## Maximum atomic spin moment, distance to the site's neighbours, maximum gap near the Fermi level and change in volume per atom of point defects in crystals that contain tin

This table holds maximum atomic spin moment, distance to the site's neighbours, maximum gap near the Fermi level and change in volume per atom for 7 point defects in crystals that contain tin. The values come from r2SCAN calculations in the unnamed code.

```
crystal	crystal structure	defect	max. spin moment of an atom (μB)	mean distance to neighbours (Å)	max. gap near the Fermi level (eV)	change in volume (%)
SiSn6O8	F-43m	Bi-doped, cell of 30 atoms	0.127	2.17	0.41	-0.81
SnS2	Fd-3m	6.25% Cu	0.299	2.41	0.57	-1.35
SiGe2Sn3N8	Pm	V-doped, cell of 42 atoms	0.748	1.88	1.00	-0.97
KSn2Cl5	I4/mcm	25% In	0.270	2.57	1.67	-0.43
BaZr2SnO6	Pmm2	Bi-doped, cell of 40 atoms	0.170	2.46	2.11	0.50
Rb2SnCl6	Fm-3m	Bi-doped, cell of 36 atoms	0.134	2.60	2.26	1.47
Mg2SiSnO6	R3	Sb-doped, cell of 40 atoms	0.145	2.10	2.95	4.88
```

- Crystals with a larger maximum gap near the Fermi level mostly have a larger change in volume per atom.
- SnS2 with 6.25% Cu runs against this: its maximum gap near the Fermi level is larger than that of Bi-doped SiSn6O8 (0.57 eV against 0.41 eV), but its change in volume per atom is smaller (-1.35 % against -0.81 %).
- Sb-doped Mg2SiSnO6 has the largest change in volume per atom in the table (4.88 %), and SnS2 with 6.25% Cu has the smallest (-1.35 %).